### Calculated volume per atom and density for crystals of space group F-43m

LAMMPS was used with rigid-ion Morse to calculate volume per atom and density. The calculations cover 7 crystals of space group F-43m. The table below gives the results. The column for mean atomic mass does not come from the calculations. It is derived from the formula of each crystal.

```
crystal,volume per atom (Å³),density (g/cm³),mean atomic mass (u)
BaCaZrTiO6,13.205,5.2,41.2
MgCr4NiO8,10.525,4.7,29.9
Mg4TiSnO8,11.229,4.1,28.0
MgZnAl4O8,9.356,4.1,23.3
Mg4SiSnO8,10.769,4.1,26.6
TiSnO4,26.023,2.5,38.4
ZrSiO4,24.375,2.1,30.6
```

In this table, a larger volume per atom tends to go with a higher mean atomic mass. The tendency has exceptions. Mg4TiSnO8 and MgCr4NiO8 are an example of an exception. Although the volume per atom of Mg4TiSnO8 is larger, at 11.229 Å³ against 10.525 Å³, its mean atomic mass is lower, at 28.0 u against 29.9 u. Of the crystals in the table, 4 contain magnesium. Their mean volume per atom is 10.470 Å³. For the rest the mean is 21.201 Å³. The volume per atom ranges from 9.356 Å³ for MgZnAl4O8 to 26.023 Å³ for TiSnO4.